## Crystals that contain sulfur: volume per atom, minimum direct gap, density and formation energy

This table holds calculated volume per atom, minimum direct gap, density and formation energy for 11 crystals that contain sulfur. The method was rev-vdW-DF2, and the program was CP2K 2026.2.

```
crystal            volume per atom (Å³)  minimum direct gap (eV)  density (g/cm³)  formation energy (eV/atom)
Ge2Sb2S5 (Cm)                    24.370                      0.4              4.2                     -0.3290
CdS (P6_3mc)                     26.169                      0.9              4.6                     -0.7212
Zn2Cd2SeS3 (P3m1)                23.832                      0.9              4.6                     -0.7535
MoS2 (R3m)                       18.030                      1.7              4.9                     -1.0602
Ge8Se7S (Pm)                     24.000                      0.8              5.0                     -0.3240
ZnCd3Se3S (R3m)                  27.034                      0.6              5.2                     -0.6499
In6Se5S (Cm)                     29.860                      0.2              5.2                     -0.5164
Sb2Te2S (R3m)                    30.150                      0.2              5.8                     -0.1893
PdPtS4 (P2_1/c)                  19.746                      0.7              6.0                     -0.3747
Pb2SeS (P4/nmm)                  29.071                      0.4              7.5                     -0.6499
WMoTe3S (P3m1)                   24.038                      0.4              8.0                     -0.2990
```

Where the minimum direct gap is larger, the volume per atom is mostly smaller. CdS and PdPtS4 go against this tendency. The minimum direct gap of CdS is 0.9 eV and that of PdPtS4 is 0.7 eV, but the volume per atom of CdS, 26.169 Å³, is larger than that of PdPtS4, 19.746 Å³.